### Minimum direct gap, shear modulus, volume per atom and bulk modulus of crystals that contain nickel

For 6 crystals that contain nickel, the minimum direct gap, shear modulus, volume per atom and bulk modulus were calculated with WC using GPAW 26.7.0. The values are given below.

| crystal | minimum direct gap (eV) | shear modulus (GPa) | volume per atom (Å³) | bulk modulus (GPa) |
|---|---|---|---|---|
| HfNiGe | 1.217 | 89 | 16.290 | 158.38 |
| HfNiSn | 1.102 | 84 | 18.425 | 140.45 |
| ZrNiSn | 0.885 | 79 | 18.648 | 134.87 |
| ScNiP | 1.371 | 77 | 14.809 | 142.39 |
| ScNiSb | 1.302 | 73 | 18.307 | 115.16 |
| ScNiBi | 1.068 | 60 | 19.558 | 101.67 |

Where a crystal has a higher bulk modulus than another, its shear modulus is in most cases higher as well. A counterexample is given by ScNiP and HfNiSn. Although ScNiP has the higher bulk modulus (142.39 GPa against 140.45 GPa), a lower shear modulus is obtained for it (77 GPa against 84 GPa).